### Table of longitudinal speed of sound and maximum zone-centre phonon frequency without LO shift for crystals of space group R3m that contain tin

Calculated values of longitudinal speed of sound and maximum zone-centre phonon frequency without LO shift for 15 crystals of space group R3m that contain tin follow. Method: GFN1-xTB, program: tblite.

| crystal | longitudinal speed of sound (km/s) | max. phonon at Γ, no LO shift (cm⁻¹) |
|---|---|---|
| Ge5Sn4Pb | 3.745 | 238 |
| Si6SnPb | 3.913 | 440 |
| Si3Sn7 | 4.164 | 476 |
| Si2Ge5Sn3 | 4.400 | 380 |
| Ge4Sn | 4.404 | 248 |
| Si3Ge4Sn3 | 4.510 | 396 |
| Si4Ge7Sn3 | 4.755 | 345 |
| Si7Sn3 | 5.502 | 459 |
| Si7GeSn2 | 5.591 | 503 |
| Si3Sn | 5.803 | 458 |
| Si6GeSn | 6.394 | 453 |
| Si8GeSn | 6.535 | 466 |
| Si6SnC | 6.658 | 501 |
| Si9Sn | 6.947 | 468 |
| Si4SnC5 | 9.343 | 876 |

Of all entries, Si4SnC5 reaches the highest longitudinal speed of sound (9.343 km/s), while Ge5Sn4Pb has the lowest (3.745 km/s). Crystals with a higher maximum zone-centre phonon frequency without LO shift mostly have a higher longitudinal speed of sound as well. Counterexample: Si3Sn7, maximum zone-centre phonon frequency without LO shift 476 cm⁻¹, longitudinal speed of sound 4.164 km/s, against Si6GeSn, maximum zone-centre phonon frequency without LO shift 453 cm⁻¹, longitudinal speed of sound 6.394 km/s. The maximum zone-centre phonon frequency without LO shift is higher for Si3Sn7, the longitudinal speed of sound lower. Similar maximum zone-centre phonon frequency without LO shift does not mean similar longitudinal speed of sound: Si3Sn7 and Si9Sn have 476 cm⁻¹ and 468 cm⁻¹, yet 4.164 km/s and 6.947 km/s.